This table covers 13 point defects in crystals that contain silicon. It shows density of states near the Fermi level and distance to the site's neighbours. These were computed with PBE, using GPAW 26.7.0.

| crystal | crystal structure | defect | DOS within 0.4 eV of the Fermi level (states/eV per atom) | mean distance to neighbours (Å) |
|---|---|---|---|---|
| Ti2SiGe | Pmmm | As-doped, cell of 32 atoms | 0.653 | 2.8834 |
| ZrTiSi2 | P2_1/m | 25% Zn, +1% biaxial strain in the (100) plane | 0.598 | 2.7027 |
| NiSi2 | fluorite | 12.5% Bi | 0.368 | 2.6034 |
| LaInPtSi2 | Pmm2 | 12.5% Ge | 0.355 | 2.6855 |
| TiSi2 | Cmcm | 25% Ga | 0.343 | 2.8017 |
| Co2NiSi6 | P-3m1 | 25% Fe | 0.328 | 2.3274 |
| Ti3SiC2 | P6_3/mmc | Ge-doped, cell of 48 atoms | 0.309 | 2.7284 |
| TaSiC2 | P6_3mc | 12.5% N | 0.302 | 1.9795 |
| BaNaLi4Si2 | Pmm2 | 25% Ga | 0.285 | 2.7119 |
| Si4GeC3 | P-43m | In-doped, cell of 32 atoms | 0.169 | 2.3110 |
| Si3Ge3C2 | P3m1 | Al-doped, cell of 32 atoms | 0.166 | 2.3594 |
| Si2GeC | P-4m2 | 12.5% Ga | 0.163 | 2.1339 |
| SiGePbC | R3m | 14.3% P | 0.141 | 2.2535 |

As-doped Ti2SiGe has the largest distance to the site's neighbours, at 2.8834 Å. TaSiC2 with 12.5% N has the smallest, at 1.9795 Å. Compare distance to the site's neighbours and density of states near the Fermi level. In most cases, the crystal with the larger distance to the site's neighbours also has the higher density of states near the Fermi level.

Ge-doped Ti3SiC2 and NiSi2 with 12.5% Bi are one exception. The distance to the site's neighbours of Ge-doped Ti3SiC2 is larger (2.7284 Å against 2.6034 Å). But its density of states near the Fermi level is lower (0.309 states/eV per atom against 0.368 states/eV per atom). ZrTiSi2 with 25% Zn and BaNaLi4Si2 with 25% Ga have nearly the same distance to the site's neighbours: 2.7027 Å and 2.7119 Å. Their density of states near the Fermi level differs clearly: 0.598 states/eV per atom against 0.285 states/eV per atom. 4 crystals here contain titanium. Their mean distance to the site's neighbours is 2.7790 Å. For the others, it is 2.3739 Å.